Calculated formation energy, volume per atom and density for 16 crystals of space group C2/m are tabulated here. Method: PBEsol, program: GPAW. Unlike the other columns, the mean atomic mass needs no calculation: the formula fixes it.

| crystal | formation energy (eV/atom) | volume per atom (Å³) | mean atomic mass (u) | density (g/cm³) |
|---|---|---|---|---|
| Re2W5 | 0.08 | 15.39 | 185 | 19.9 |
| MnPb4Te3S2 | -0.30 | 28.13 | 133 | 7.9 |
| Co3Ni2Si10 | -0.56 | 12.69 | 38 | 5.0 |
| Cu5PtSn6 | -0.17 | 18.59 | 102 | 9.1 |
| W3Mo5 | -0.01 | 15.46 | 129 | 13.8 |
| Al6C5 | 0.27 | 10.64 | 20 | 3.1 |
| Al6Cu | -0.03 | 15.44 | 32 | 3.5 |
| Ti6C5 | -0.91 | 10.86 | 32 | 4.8 |
| Pb3TeSe2 | -0.47 | 29.89 | 151 | 8.4 |
| Ta2NbC3 | -0.67 | 10.97 | 82 | 12.4 |
| BaCa3O4 | -2.82 | 15.49 | 40 | 4.3 |
| Li2Au5 | -0.27 | 16.24 | 143 | 14.6 |
| Zr2W3Si4 | -0.11 | 15.57 | 94 | 10.0 |
| CoNiSi4 | -0.55 | 12.72 | 38 | 5.0 |
| MnH4Cl2O2 | -1.08 | 12.83 | 18 | 2.3 |
| In2Ag2Au3Bi3 | 0.01 | 23.68 | 166 | 11.7 |

The volume per atom ranges from 10.64 Å³ for Al6C5 to 29.89 Å³ for Pb3TeSe2. Where the mean atomic mass is higher, the volume per atom is larger in most cases. The comparison between Re2W5 and Cu5PtSn6 breaks the pattern. The mean atomic mass is 185 u for Re2W5 and 102 u for Cu5PtSn6, but the volume per atom of Re2W5, 15.39 Å³, is smaller than the 18.59 Å³ found for Cu5PtSn6. Mean volume per atom: 10.82 Å³ for the 3 crystals that contain carbon, 17.86 Å³ for the rest.